# Crystals of space group R-3m that contain germanium and their calculated density and lattice parameter a

Below are the density and lattice parameter a of 6 crystals of space group R-3m that contain germanium. They were calculated with optB86b-vdW. The program was VASP 6.6.1. Unlike the other columns, the mean atomic mass does not come from the calculations. It is read off the formula.

```
crystal   density (g/cm³)   a (Å)  mean atomic mass (u)
GeC                   5.5  3.2647                  42.3
GeSnSe2               5.9  4.1164                  87.3
ZrGeO4                6.2  3.4444                  38.0
Ni4SiGe               7.2  3.8662                  55.9
GeBi2Te4              7.3  4.3578                 143.0
Ir4SiGe              15.6  4.0213                 144.9
```

The largest lattice parameter a belongs to GeBi2Te4. The smallest lattice parameter a belongs to GeC. The table shows a tendency. The mean atomic mass mostly grows with the lattice parameter a. GeSnSe2 and Ir4SiGe form an exception. GeSnSe2 has the larger lattice parameter a of the two, with 4.1164 Å against 4.0213 Å. Its mean atomic mass, however, is lower, with 87.3 u against 144.9 u.